# Point defects in crystals that contain iron and their maximum atomic spin moment, density of states near the Fermi level and change in volume per atom

For 8 point defects in crystals that contain iron, the maximum atomic spin moment, density of states near the Fermi level and change in volume per atom were calculated with r2SCAN+rVV10. The program used was the unnamed code. The table below shows the results.

| crystal | crystal structure | defect | max. spin moment of an atom (μB) | DOS within 0.4 eV of the Fermi level (states/eV per atom) | change in volume (%) |
|---|---|---|---|---|---|
| FeGe2 | I4/mcm | Sb-doped, cell of 24 atoms | 2.0 | 0.41 | 3.145 |
| FeCo2Ge | Heusler | Sb-doped, cell of 32 atoms | 3.2 | 0.33 | 2.148 |
| Fe3Ge | Fm-3m | Ga-doped, cell of 32 atoms | 2.7 | 0.78 | 0.187 |
| MnAl2FeRh4 | P4/mmm | Mg-doped, cell of 32 atoms | 3.9 | 0.20 | 0.134 |
| AlFeCo2 | Heusler | Zn-doped, cell of 32 atoms | 2.9 | 0.45 | −0.072 |
| GaFe3 | Fm-3m | Ni-doped, cell of 32 atoms | 2.7 | 0.79 | −0.162 |
| FePt3 | P4/mmm | Ni-doped, cell of 32 atoms | 3.6 | 0.76 | −0.309 |
| Fe | fcc | 12.5% Co | 2.9 | 0.90 | −1.655 |

Sb-doped FeGe2 has the largest change in volume per atom, 3.145 %. Fe with 12.5% Co has the smallest, −1.655 %. The density of states near the Fermi level and the change in volume per atom tend to move in opposite directions: a higher density of states near the Fermi level usually goes with a smaller change in volume per atom. Sb-doped FeGe2 and Mg-doped MnAl2FeRh4 do not follow this tendency. Sb-doped FeGe2 has the higher density of states near the Fermi level (0.41 states/eV per atom against 0.20 states/eV per atom), but its change in volume per atom is larger (3.145 % against 0.134 %). A further exception is Ga-doped Fe3Ge compared with Zn-doped AlFeCo2. The density of states near the Fermi level of Ga-doped Fe3Ge is higher (0.78 states/eV per atom versus 0.45 states/eV per atom), while its change in volume per atom is larger (0.187 % versus −0.072 %). The mean change in volume per atom is 1.827 % for the 3 crystals that contain germanium and −0.413 % for the crystals that do not.